Volume per atom and density of crystals of space group P-4m2

This file holds volume per atom and density for 10 crystals of space group P-4m2. The values come from PBEsol calculations run in VASP. Unlike the other values, the mean atomic mass does not come from the calculations. It is fixed by the formula. The calculations cannot tell whether each crystal can be made. Some of them are known only from calculations.

```
crystal        volume per atom (Å³)  density (g/cm³)  mean atomic mass (u)
Zr2Ag2Si3Ge                   16.81             6.85                 69.38
K2MnCdCu2S4                   20.63             4.03                 50.09
HgPbTe2                       40.36             6.82                165.75
Tl2Ge2Br3Cl3                  29.10             5.14                 90.01
Al2GaIn3As6                   25.38             5.00                 76.47
Zr3HfSe8                      23.18             6.47                 90.33
Al5GaP6                       20.41             2.65                 32.54
HfV2GeO8                       9.73             6.84                 40.08
GeSn3                         31.89             5.58                107.19
Ti2MnAl2FeCu2                 12.66             6.35                 48.45
```

The volume per atom is largest for HgPbTe2 and smallest for HfV2GeO8. The values are 40.36 Å³ and 9.73 Å³. The table shows a trend. Where the mean atomic mass is higher, the volume per atom is mostly larger. Compare Ti2MnAl2FeCu2 and Al5GaP6. Ti2MnAl2FeCu2 has the higher mean atomic mass, 48.45 u against 32.54 u. But its volume per atom is smaller, 12.66 Å³ against 20.41 Å³.